The table lists density of states near the Fermi level and work function for 7 films that contain gold, all computed with PBEsol in Quantum ESPRESSO. The crystal structures used here were relaxed with PBE first.

```
crystal          crystal structure                     film  DOS within 0.2 eV of the Fermi level (states/eV per atom)  work function (eV)
AuPtRh(0001)                     –  14 Å, Au at the surface                                                        1.6                5.34
Au2Pd7(110)                      –  12 Å, Au at the surface                                                        1.7                5.30
Ni2AuPt(110)                     –   8 Å, Au at the surface                                                        1.5                5.24
In2Au(001)                       –  14 Å, Au at the surface                                                        0.4                4.83
Ti2AuPt(100)                     –   9 Å, Au at the surface                                                        1.2                4.67
GaAu(001)                     Pnma                   12.9 Å                                                        0.3                4.37
Hf4CuAuPt2(110)                  –   9 Å, Au at the surface                                                        0.8                4.19
```

The work function ranges from 4.19 eV for Hf4CuAuPt2(110) to 5.34 eV for AuPtRh(0001). Where the density of states near the Fermi level is higher, the work function is mostly larger as well. An exception: Au2Pd7(110) has a higher density of states near the Fermi level than AuPtRh(0001) (1.7 states/eV per atom, 1.6 states/eV per atom), and still its work function is smaller (5.30 eV, 5.34 eV).